For 10 crystals of space group Amm2, the density, mean nearest-neighbour distance and density of states near the Fermi level were calculated with PBEsol, using VASP 6.6.1, and are collected in the table. The mean atomic mass was obtained from the formula, not from the calculations.

<table>
<tr><th>crystal</th><th>mean atomic mass (u)</th><th>density (g/cm³)</th><th>mean nearest-neighbour distance (Å)</th><th>DOS within 0.2 eV of the Fermi level (states/eV per atom)</th></tr>
<tr><td>TaNbW2Mo2</td><td>139</td><td>14.3</td><td>2.72</td><td>0.480</td></tr>
<tr><td>KYHf2Te6</td><td>125</td><td>5.9</td><td>2.91</td><td>0.204</td></tr>
<tr><td>WMo</td><td>140</td><td>14.9</td><td>2.72</td><td>0.540</td></tr>
<tr><td>TiW2CN2</td><td>76</td><td>12.6</td><td>2.15</td><td>0.072</td></tr>
<tr><td>Hf2Ga3Au3</td><td>145</td><td>14.0</td><td>2.81</td><td>0.508</td></tr>
<tr><td>Ti2In3Au3</td><td>129</td><td>11.7</td><td>2.84</td><td>0.656</td></tr>
<tr><td>Pd4Pt2Si3</td><td>100</td><td>11.8</td><td>2.44</td><td>0.191</td></tr>
<tr><td>TaMoSi3Ge</td><td>72</td><td>8.4</td><td>2.65</td><td>0.267</td></tr>
<tr><td>AuPd5Sn2</td><td>121</td><td>12.5</td><td>2.78</td><td>0.372</td></tr>
<tr><td>TiNbAl3RhRu4</td><td>73</td><td>8.7</td><td>2.56</td><td>0.400</td></tr>
</table>

The density of states near the Fermi level is highest for Ti2In3Au3 and lowest for TiW2CN2, with values of 0.656 states/eV per atom and 0.072 states/eV per atom respectively. Crystals with a higher mean atomic mass mostly have a higher density of states near the Fermi level as well. An exception is seen for KYHf2Te6 and TiNbAl3RhRu4: KYHf2Te6 has the higher mean atomic mass of the two (125 u against 73 u), yet its density of states near the Fermi level is lower (0.204 states/eV per atom against 0.400 states/eV per atom). The 3 crystals that contain gold have a mean density of states near the Fermi level of 0.512 states/eV per atom, against 0.308 states/eV per atom for the remaining crystals.